# Density of states near the Fermi level, formation energy and mean nearest-neighbour distance across crystals of space group Pmm2 that contain silicon

The numbers below are calculated, not measured. They give density of states near the Fermi level, formation energy and mean nearest-neighbour distance for 14 crystals of space group Pmm2 that contain silicon, from PBE runs in VASP.

| crystal | DOS within 0.2 eV of the Fermi level (states/eV per atom) | formation energy (eV/atom) | mean nearest-neighbour distance (Å) |
|---|---|---|---|
| VWSi2 | 0.65 | -0.185 | 2.52 |
| HfVSiGe | 0.64 | -0.251 | 2.58 |
| CoPtSiGe | 0.58 | -0.295 | 2.39 |
| Ti3WSi4 | 0.50 | -0.387 | 2.63 |
| HfNb3Si4 | 0.48 | -0.370 | 2.63 |
| ZrTa3Si4 | 0.47 | -0.301 | 2.66 |
| TiNbW2Si4 | 0.46 | -0.240 | 2.58 |
| TiTaNb2Si4 | 0.46 | -0.370 | 2.60 |
| TiTaW2Si4 | 0.45 | -0.223 | 2.58 |
| TiTa2WSi4 | 0.44 | -0.265 | 2.63 |
| ZrTaSiGe | 0.43 | -0.338 | 2.68 |
| ZrHfSiGe | 0.42 | -0.518 | 2.74 |
| SiSnPbC | 0.26 | 0.388 | 2.22 |
| Si3Ge2SnC2 | 0.25 | 0.388 | 2.09 |

Mean nearest-neighbour distance and formation energy tend to go opposite ways. Where the mean nearest-neighbour distance is larger, the formation energy is usually lower. Compare TiNbW2Si4 with CoPtSiGe. TiNbW2Si4 has a larger mean nearest-neighbour distance (2.58 Å against 2.39 Å). Its formation energy, though, is higher: -0.240 eV/atom against -0.295 eV/atom.